# Computed density of states near the Fermi level and substitution energy across tin-doped crystals

The table lists the density of states near the Fermi level and substitution energy of 12 tin-doped crystals, calculated with PBEsol in VASP.

```
crystal    crystal structure                      defect  DOS within 0.4 eV of the Fermi level (states/eV per atom)  substitution energy (eV)
Si3Ge4C                  R3m  Sn-doped, cell of 32 atoms                                                       0.12                      −0.9
Li3Ga2                  R-3m  Sn-doped, cell of 35 atoms                                                       0.17                      −0.1
TiTaAl6               P4/mmm  Sn-doped, cell of 32 atoms                                                       0.28                       0.5
HfTiN2                 P-6m2  Sn-doped, cell of 36 atoms                                                       0.32                       6.8
AlCu                    R-3m  Sn-doped, cell of 32 atoms                                                       0.32                       0.9
Al4CuPt                 R-3m  Sn-doped, cell of 24 atoms                                                       0.34                       0.3
Cu3AsSe4               I-42m  Sn-doped, cell of 32 atoms                                                       0.39                      −1.1
In2Pt           antifluorite  Sn-doped, cell of 24 atoms                                                       0.42                      −0.1
TiSi                    Pnma  Sn-doped, cell of 32 atoms                                                       0.42                       1.9
LaGa2PtIr               Cmme  Sn-doped, cell of 30 atoms                                                       0.54                       0.6
Zr3Nb2Ga3           P6_3/mcm  Sn-doped, cell of 32 atoms                                                       0.62                       0.0
FeSb3                   Im-3  Sn-doped, cell of 32 atoms                                                       0.74                       0.4
```

At 6.8 eV, the substitution energy of Sn-doped HfTiN2 is the highest in the set, and at −1.1 eV, that of Sn-doped Cu3AsSe4 is the lowest. In this table, the substitution energy and the density of states near the Fermi level show no clear relation. A mean substitution energy of 3.1 eV holds for the 3 crystals that contain titanium. The remaining ones average 0.0 eV. The energies describe neutral defects, with atoms exchanged with the pure elements.